This table covers 7 crystals that contain germanium. Their formation energies come from PBE calculations run in Quantum ESPRESSO. Of the quantities shown, the mean atomic mass is the one set by the formula alone.

\begin{tabular}{lrr}
\hline
crystal & formation energy (eV/atom) & mean atomic mass (u) \\
\hline
SiGeO4 (Cm) & -2.18 & 27.45 \\
ZnGeN2 (P-6m2) & 0.38 & 41.51 \\
Si5GeSb8 (Cc) & 0.28 & 84.80 \\
ZnGeP2 (I-42d) & -0.23 & 49.99 \\
Si5Ge5C2 (P3m1) & 0.34 & 43.97 \\
Si4Ge3Sn (R3m) & 0.08 & 56.12 \\
CdNi3Ge4O8 (Pm) & -0.77 & 44.19 \\
\hline
\end{tabular}

Of all entries, ZnGeN2 reaches the highest formation energy (0.38 eV/atom) and SiGeO4 the lowest (−2.18 eV/atom). No clear link between the formation energy and the mean atomic mass appears in these data.